## Mean nearest-neighbour distance, ionisation energy, surface energy and electron affinity of films with (11-20) faces

The mean nearest-neighbour distance, ionisation energy, surface energy and electron affinity shown below were computed for 8 films with (11-20) faces using PBEsol in Quantum ESPRESSO 7.5.

| crystal | crystal structure | film | mean nearest-neighbour distance (Å) | ionisation energy (eV) | surface energy (J/m²) | electron affinity (eV) |
|---|---|---|---|---|---|---|
| MgGeN2(11-20) | R3m | 8.0 Å | 1.857 | 4.99 | 1.26 | 4.3 |
| GaIn3P4(11-20) | R3m | 6.1 Å | 2.457 | 5.27 | 0.73 | 4.7 |
| Cd2SeS(11-20) | R-3m | 3.9 Å | 2.512 | 5.29 | 0.44 | 4.3 |
| InAlN2(11-20) | P3m1 | 9.9 Å | 1.921 | 5.37 | 1.48 | 4.3 |
| Hg2SeS(11-20) | P3m1 | 6.4 Å | 2.509 | 5.66 | 0.19 | 4.5 |
| ZnCdO2(11-20) | R3m | 5.0 Å | 1.944 | 5.70 | 0.81 | 4.6 |
| MgZn3O4(11-20) | P3m1 | 8.1 Å | 1.920 | 5.88 | 1.14 | 4.2 |
| LiBiO3(11-20) | R-3c | 8.1 Å | 1.961 | 7.15 | 1.17 | 6.9 |

At one end of the range stands Cd2SeS(11-20), with a mean nearest-neighbour distance of 2.512 Å, and at the other MgGeN2(11-20), with 1.857 Å. The surface energy and the mean nearest-neighbour distance broadly move in opposite directions: where the surface energy is higher, the mean nearest-neighbour distance is usually smaller. An example of an exception is provided by Cd2SeS(11-20) and Hg2SeS(11-20). The surface energy is higher for Cd2SeS(11-20) (0.44 J/m²) than for Hg2SeS(11-20) (0.19 J/m²), but the mean nearest-neighbour distance is larger for Cd2SeS(11-20), at 2.512 Å against 2.509 Å.